Calculated values of density and lattice parameter a follow for 12 crystals of space group P3m1. Method: PBE+D3(BJ). Program: GPAW 26.7.0. The calculations do not give the mean atomic mass. The formula fixes it.

| crystal | density (g/cm³) | mean atomic mass (u) | a (Å) |
|---|---|---|---|
| NbBiI | 8.854 | 142.93 | 3.47 |
| TaWSe3S | 8.816 | 105.63 | 3.32 |
| W3SnTe4S4 | 8.361 | 109.07 | 3.35 |
| ZrW3Se5S3 | 7.918 | 94.48 | 3.32 |
| Ta2W2SeS7 | 7.769 | 86.08 | 3.24 |
| HfTaSe2S2 | 7.572 | 96.92 | 3.53 |
| Hf5Se8S2 | 7.428 | 105.89 | 3.70 |
| GaIn2Sb3 | 5.607 | 110.77 | 4.53 |
| TiTeS | 5.313 | 69.18 | 3.51 |
| Sn4Se3S5 | 5.127 | 72.67 | 3.73 |
| Al2Ga5InSe8 | 4.744 | 71.82 | 3.79 |
| KGaSeS | 3.183 | 54.96 | 3.72 |

Sorting by density roughly reverses the order by lattice parameter a. A higher density mostly means a smaller lattice parameter a. The trend fails for NbBiI and Ta2W2SeS7. Of the two, NbBiI has the higher density, at 8.854 g/cm³ against 7.769 g/cm³. Yet its lattice parameter a of 3.47 Å is larger than the 3.24 Å of Ta2W2SeS7. The same kind of exception occurs for GaIn2Sb3 and KGaSeS. GaIn2Sb3 has the higher density, 5.607 g/cm³ compared with 3.183 g/cm³. Its lattice parameter a, however, is larger, 4.53 Å compared with 3.72 Å. The 3 crystals that contain gallium have a mean lattice parameter a of 4.01 Å. The others average 3.46 Å.